# Calculated formation energy and Young's modulus for crystals of space group Im-3m

For 19 crystals of space group Im-3m, formation energy and Young's modulus were calculated with r2SCAN using the unnamed plane-wave code. The results are given below.

| crystal | formation energy (eV/atom) | Young's modulus (GPa) |
|---|---|---|
| Sc4Al3Cu | -0.43 | 118.35 |
| La4MgZn3 | -0.26 | 62.64 |
| Li4MgHg3 | -0.30 | 44.10 |
| YSc3Cu4 | -0.25 | 113.29 |
| Y4In3Cu | -0.50 | 82.69 |
| Sc4AlRu3 | -0.58 | 159.05 |
| Al4NiRu3 | -0.76 | 309.86 |
| WMo3O12 | -2.03 | 322.66 |
| W3MoO12 | -2.19 | 341.37 |
| Al4Rh3Ru | -1.11 | 319.96 |
| Y3ScCu4 | -0.23 | 96.39 |
| Al4Ni3Ru | -0.71 | 226.26 |
| Al4RhRu3 | -0.85 | 298.78 |
| La4Mg3Zn | -0.16 | 55.49 |
| Th4AsP3 | -1.29 | 103.74 |
| Nb3W5 | -0.05 | 271.67 |
| Y4InCu3 | -0.29 | 99.50 |
| Li4Mg3Bi | -0.21 | 50.38 |
| Al3GaCo4 | -0.45 | 312.41 |

In general, where the formation energy is higher, the Young's modulus is lower. Compare Nb3W5 (formation energy -0.05 eV/atom, Young's modulus 271.67 GPa) with Y4In3Cu (formation energy -0.50 eV/atom, Young's modulus 82.69 GPa). Here the crystal with the higher formation energy has the higher Young's modulus. The comparison of Al3GaCo4 with Th4AsP3 gives a further deviation. Although the formation energy of Al3GaCo4 is higher (-0.45 eV/atom against -1.29 eV/atom), the Young's modulus of Al3GaCo4 is higher (312.41 GPa against 103.74 GPa). The highest formation energy in the table belongs to Nb3W5 (-0.05 eV/atom), the lowest to W3MoO12 (-2.19 eV/atom). Splitting the table into the 3 crystals that contain tungsten and the remainder gives mean formation energies of -1.42 eV/atom and -0.52 eV/atom, respectively.